# Formation energy, volume per atom and density for crystals of two elements

For a first look at crystals of two elements, the table shows the formation energy, volume per atom and density of 9 of them, as calculated with AM05 in VASP. The mean atomic mass only depends on which atoms are in the formula, so it is not part of the calculated results.

| crystal | mean atomic mass (u) | formation energy (eV/atom) | volume per atom (Å³) | density (g/cm³) |
|---|---|---|---|---|
| W2Si (I4/mcm) | 131.9 | −0.2165 | 14.15 | 15.48 |
| Ga2Au (CdI2 type) | 112.1 | −0.1365 | 17.05 | 10.92 |
| NbMo3 (Cmmm) | 95.2 | −0.0608 | 15.75 | 10.04 |
| AlAg7 (Fm-3m) | 97.8 | −0.0497 | 16.44 | 9.88 |
| MgIn2 (Cmmm) | 84.6 | −0.0340 | 23.97 | 5.86 |
| GeTe2 (P4_12_12) | 109.3 | 0.0575 | 33.25 | 5.46 |
| SiTe2 (P4_12_12) | 94.4 | 0.0261 | 33.10 | 4.74 |
| TiSi2 (Fddd) | 34.7 | −0.7149 | 13.69 | 4.21 |
| Ti3Al4 (I4/mmm) | 35.9 | −0.2107 | 15.95 | 3.74 |

The highest density belongs to W2Si (15.48 g/cm³), and the lowest to Ti3Al4 (3.74 g/cm³). Crystals with a higher mean atomic mass mostly have a higher density as well. Here is one case that does not fit: the mean atomic mass is 109.3 u for GeTe2 and 95.2 u for NbMo3, while the density is 5.46 g/cm³ for GeTe2 and 10.04 g/cm³ for NbMo3, so GeTe2 has the lower density of the two. You might expect the crystal with heavier atoms to be denser. For GeTe2 and NbMo3 it goes the other way, because the atoms of GeTe2 take up more room (33.25 Å³ against 15.75 Å³). Density is simply mean atomic mass divided by volume per atom, so the volume wins here. NbMo3 and SiTe2 have nearly the same mean atomic mass (95.2 u and 94.4 u), but clearly different values of the density: 10.04 g/cm³ and 4.74 g/cm³.